Crystals that contain nitrogen compared by mean nearest-neighbour distance and density of states near the Fermi level

The table below lists the mean nearest-neighbour distance and density of states near the Fermi level of 20 crystals that contain nitrogen, as calculated with LDA in Quantum ESPRESSO 7.5.

| crystal | structure | mean nearest-neighbour distance (Å) | DOS within 0.2 eV of the Fermi level (states/eV per atom) |
|---|---|---|---|
| W4N3 | I4/mmm | 2.105 | 0.7 |
| Mo2N | I4_1/amd | 2.061 | 0.7 |
| CrN | WC type | 1.983 | 0.6 |
| Ta2RuN3 | P-6 | 2.034 | 0.6 |
| KNbCuN2 | P-4m2 | 2.190 | 0.5 |
| WN | WC type | 2.171 | 0.5 |
| TaW2N3 | P-6m2 | 2.177 | 0.4 |
| TaNb3C2N2 | Cm | 2.076 | 0.4 |
| HfTi3N4 | Cmmm | 2.110 | 0.4 |
| HfNb2CN2 | I4/mmm | 2.199 | 0.4 |
| Nb2N | P-31m | 2.134 | 0.4 |
| HfTiN2 | P4/mmm | 2.165 | 0.4 |
| HfTiNbN3 | P3m1 | 2.150 | 0.4 |
| ZrTi2N3 | I4/mmm | 2.072 | 0.4 |
| Zr4Al2CN | P-3m1 | 2.427 | 0.4 |
| CuN2 | fluorite | 2.030 | 0.3 |
| HfTaCN | R3m | 2.205 | 0.3 |
| InBN2 | P-6m2 | 1.843 | 0.1 |
| TiMoN2 | Pmm2 | 2.116 | 0.1 |
| YSc2N3 | I4/mmm | 2.194 | 0.0 |

The mean nearest-neighbour distance does not appear to follow the density of states near the Fermi level in any systematic way for the crystals listed here. At the upper end of the mean nearest-neighbour distance values stands Zr4Al2CN, with 2.427 Å. At the lower end stands InBN2, with 1.843 Å.

Calculations of this kind do not establish whether all of these crystals can be made, and some of them exist only on paper.